Table of densities of states near the Fermi level for crystals that contain gallium

This table contains densities of states near the Fermi level of 8 crystals that contain gallium, computed at the LAK level with VASP. Structural relaxation had been carried out separately, with r2SCAN, prior to these calculations. The mean atomic mass was obtained from the formula, not from the calculations.

| crystal | DOS within 0.2 eV of the Fermi level (states/eV per atom) | mean atomic mass (u) |
|---|---|---|
| AlGa3As2N2 (Cmm2) | 0.071 | 51.8 |
| Ga3BiP2 (P3m1) | 0.077 | 80.0 |
| Ga2PbH2 (P-3m1) | 0.140 | 69.7 |
| SrAl2GaAs (P3m1) | 0.165 | 57.2 |
| AlGa3SbP5 (R3m) | 0.321 | 51.3 |
| GaInAs2 (P4/mmm) | 0.343 | 83.6 |
| ScGaAu (P6_3mc) | 0.479 | 103.9 |
| GaHgRe2 (P4/mmm) | 0.898 | 160.7 |

- At the top of the range in density of states near the Fermi level stands GaHgRe2 with 0.898 states/eV per atom. At the bottom stands AlGa3As2N2 with 0.071 states/eV per atom.
- Crystals with a higher density of states near the Fermi level mostly have a higher mean atomic mass as well.
- An exception is seen for AlGa3SbP5 and Ga3BiP2: AlGa3SbP5 has the higher density of states near the Fermi level of the two (0.321 states/eV per atom against 0.077 states/eV per atom), yet its mean atomic mass is lower (51.3 u against 80.0 u).